We calculated the electron affinity, minimum direct gap, surface energy and ionisation energy of 19 films with (010) faces with PBEsol, using GPAW, and collect the results here.

| crystal | crystal structure | film | electron affinity (eV) | minimum direct gap (eV) | surface energy (J/m²) | ionisation energy (eV) |
|---|---|---|---|---|---|---|
| CsHClF(010) | Ima2 | 6.9 Å | 1.628 | 5.14 | 0.117 | 6.77 |
| Al2In3SbAs4(010) | Cm | 6.4 Å | 4.786 | 0.59 | 0.641 | 5.06 |
| Ge2PNO(010) | Cc | 9.3 Å | 4.485 | 1.26 | 0.947 | 5.72 |
| GeSnTeSe(010) | Cm | 4.2 Å | 3.934 | 0.71 | 0.250 | 4.56 |
| Ge4SnTe5(010) | Cm | 8.4 Å | 4.091 | 0.49 | 0.334 | 4.56 |
| AlGa2As3(010) | Cmc2_1 | 6.9 Å | 3.914 | 1.28 | 0.619 | 5.15 |
| Zn2NCl(010) | Pna2_1 | 7.3 Å | 4.044 | 2.44 | 0.772 | 6.28 |
| Cd4Se3S(010) | Cm | 8.5 Å | 4.271 | 1.61 | 0.315 | 5.88 |
| Ga4As3P(010) | Cm | 4.0 Å | 3.711 | 1.78 | 0.585 | 5.35 |
| BaCl2(010) | Pnma | 9.3 Å | 1.650 | 5.03 | 0.291 | 6.67 |
| In6AsP5(010) | Cm | 12.5 Å | 4.169 | 0.95 | 0.698 | 5.12 |
| Ge4Sn2Te3Se3(010) | Cm | 18.8 Å | 4.191 | 0.41 | 0.335 | 4.49 |
| Na3AlGeSe(010) | Ima2 | 13.8 Å | 2.166 | 0.69 | 0.270 | 2.65 |
| Al2CdSnSb4(010) | Cm | 9.0 Å | 4.433 | 0.58 | 0.507 | 4.75 |
| Si2P2S(010) | Cmc2_1 | 9.4 Å | 4.365 | 1.26 | 0.737 | 5.51 |
| InAlN2(010) | Pna2_1 | 6.6 Å | 4.300 | 1.30 | 1.866 | 5.60 |
| KHS(010) | P2_1/m | 7.3 Å | 1.740 | 3.07 | 0.229 | 4.81 |
| AlGaS3(010) | Cm | 5.4 Å | 4.223 | 1.72 | 0.346 | 5.94 |
| ZrHfS4(010) | P2_1/m | 7.5 Å | 4.487 | 1.24 | 0.853 | 5.60 |

The minimum direct gap is largest for CsHClF(010), with 5.14 eV, and smallest for Ge4Sn2Te3Se3(010), with 0.41 eV. As a rule, the minimum direct gap is larger where the ionisation energy is higher, with some exceptions. The trend does not hold for Ge2PNO(010) and KHS(010). With 5.72 eV against 4.81 eV, Ge2PNO(010) has the higher ionisation energy, and still its minimum direct gap, at 1.26 eV, is smaller than that of KHS(010), at 3.07 eV. For Al2CdSnSb4(010) and KHS(010), the ionisation energy hardly differs (4.75 eV against 4.81 eV), whereas the minimum direct gap does (0.58 eV against 3.07 eV). Taking only the 3 crystals that contain chlorine, the mean minimum direct gap is 4.20 eV. The remaining crystals average 1.18 eV.